Below are the shear modulus, maximum zone-centre phonon frequency without LO shift and mean nearest-neighbour distance for 9 crystals that contain rhenium. I computed every value with PBE+D3(BJ) in the unnamed code.

```
crystal   structure  shear modulus (GPa)  max. phonon at Γ, no LO shift (cm⁻¹)  mean nearest-neighbour distance (Å)
Re2TeSe3      P-3m1                29.65                                   241                                2.554
Re2SeS3        P3m1                30.55                                   367                                2.412
ReTeS           R3m                23.55                                   377                                2.499
PtReS4         P2/m                40.11                                   377                                2.380
ReMoS4           Pm                38.93                                   402                                2.385
ReMoS4         Pmmn                41.68                                   403                                2.385
ReWTeS3        P3m1                41.43                                   425                                2.457
ReW2MoS8       Pmm2                43.82                                   432                                2.395
ReMo3S8       P-6m2                42.34                                   467                                2.398
```

Where the maximum zone-centre phonon frequency without LO shift is higher, the shear modulus is usually higher too. The rule is not strict. ReTeS and Re2SeS3 do not fit the trend: maximum zone-centre phonon frequency without LO shift 377 cm⁻¹ against 367 cm⁻¹, yet shear modulus 23.55 GPa against 30.55 GPa, so the shear modulus of ReTeS is lower.

Of all rows, ReW2MoS8 shows the highest shear modulus, at 43.82 GPa. The lowest shear modulus belongs to ReTeS, at 23.55 GPa. Averaged over the 4 crystals that contain molybdenum, the shear modulus is 41.69 GPa. For the rest it is 33.06 GPa.